For this exercise we calculated the density, elastic constant C44 and shear modulus of 11 crystals of two elements with PBE+D3(BJ), using CP2K, and collected the results in the table.

| crystal | density (g/cm³) | C44 (GPa) | shear modulus (GPa) |
|---|---|---|---|
| ZnAu (CsCl type) | 14.1 | 59.67 | 23.58 |
| ZnAg (CsCl type) | 9.4 | 69.55 | 29.11 |
| BiSb (R3m) | 8.3 | 27.58 | 24.70 |
| Tl2Te5 (I4/m) | 7.2 | 10.86 | 14.01 |
| InAs (rock salt) | 6.9 | 15.99 | 28.52 |
| SnAs (rock salt) | 6.7 | 25.83 | 39.15 |
| SnC (zinc blende) | 6.6 | 119.12 | 88.36 |
| Ge3C (P3m1) | 5.5 | 51.65 | 55.39 |
| SiGe9 (I-4m2) | 4.9 | 60.66 | 49.75 |
| SnS2 (Fd-3m) | 4.3 | 36.10 | 27.93 |
| RbCl (rock salt) | 2.8 | 4.84 | 8.44 |

In most cases, the crystal with the higher shear modulus also has the higher elastic constant C44. A counterexample is found in SnAs and ZnAu: 39.15 GPa against 23.58 GPa in shear modulus, so SnAs has the higher shear modulus, but 25.83 GPa against 59.67 GPa in elastic constant C44, so its elastic constant C44 is lower.

Ge3C and ZnAg likewise do not follow the pattern, because Ge3C combines the higher shear modulus (55.39 GPa versus 29.11 GPa) with an elastic constant C44 that is lower (51.65 GPa versus 69.55 GPa). No crystal in the table exceeds SnC in elastic constant C44 (119.12 GPa), and none falls below RbCl (4.84 GPa).